**Reading a table of effective hole mass, longitudinal speed of sound and refractive index for crystals that contain tin**

Here we look at 10 crystals that contain tin. For each one, the effective hole mass, longitudinal speed of sound and refractive index were computed with PBEsol, using VASP 6.6.1, and the results are collected in the table.

| crystal | hole mass (mₑ) | longitudinal speed of sound (km/s) | long-wavelength refractive index |
|---|---|---|---|
| Mg2SnS3 (P-3m1) | 0.4 | 5.8 | 2.920 |
| BaTi2SnO6 (Amm2) | 1.0 | 5.0 | 2.570 |
| TiSnO3 (P2_1/m) | 1.2 | 4.1 | 2.484 |
| NaTiSnBiO6 (R3) | 1.5 | 5.9 | 2.460 |
| SnSb2O6 (P-31m) | 0.6 | 5.2 | 2.310 |
| SiSn3O8 (R-3) | 2.2 | 7.5 | 2.293 |
| Si3Ge2SnN8 (Pm) | 1.3 | 7.5 | 2.223 |
| ZrHfGeSnO8 (Pm) | 1.7 | 7.1 | 2.183 |
| HfSi2SnO8 (Immm) | 1.5 | 8.0 | 2.051 |
| SnSiO4 (Pnc2) | 1.9 | 7.5 | 2.043 |

A crystal with a higher longitudinal speed of sound will, more often than not, have a lower refractive index. Not every pair follows this rule. Mg2SnS3 has a higher longitudinal speed of sound than TiSnO3 (5.8 km/s against 4.1 km/s), yet its refractive index is higher: 2.920 against 2.484. SiSn3O8 and ZrHfGeSnO8 break the trend as well: SiSn3O8 has the higher longitudinal speed of sound (7.5 km/s against 7.1 km/s), yet its refractive index of 2.293 is higher than the 2.183 of ZrHfGeSnO8. Start by finding the ends of the range. Mg2SnS3 has the highest refractive index in the table, 2.920, and SnSiO4 has the lowest refractive index, 2.043. Averaged over the 4 crystals that contain silicon, the refractive index is 2.152, compared with 2.488 for the remaining crystals.